We consider 9 films with (110) faces. Their mean nearest-neighbour distance and maximum atomic spin moment, given in the table, are results of PBEsol calculations carried out in VASP.

```
crystal	crystal structure	film	mean nearest-neighbour distance (Å)	max. spin moment of an atom (μB)
Ni2Pt(110)	–	8 Å, Pt at the surface	2.4272	0.712
VPtSi(110)	half-Heusler	6.1 Å	2.4302	1.244
Co5Pd2(110)	–	9 Å, Pd at the surface	2.4145	1.779
Co3Pd2(110)	I4/mmm	7.4 Å	2.4074	2.048
FeCo2Pt(110)	Pmmm	4.2 Å	2.4296	2.776
ZnFeNi2(110)	Pmmm	6.1 Å	2.4244	2.835
MnFeRh2(110)	–	8 Å, Fe at the surface	2.5318	3.232
MnAu4(110)	I4/m	4.5 Å	2.6856	3.964
GdC2(110)	I4/mmm	7.8 Å	1.6892	6.758
```

No clear tendency links the mean nearest-neighbour distance with the maximum atomic spin moment in this set of crystals. Among these crystals, MnAu4(110) has the largest mean nearest-neighbour distance and GdC2(110) the smallest.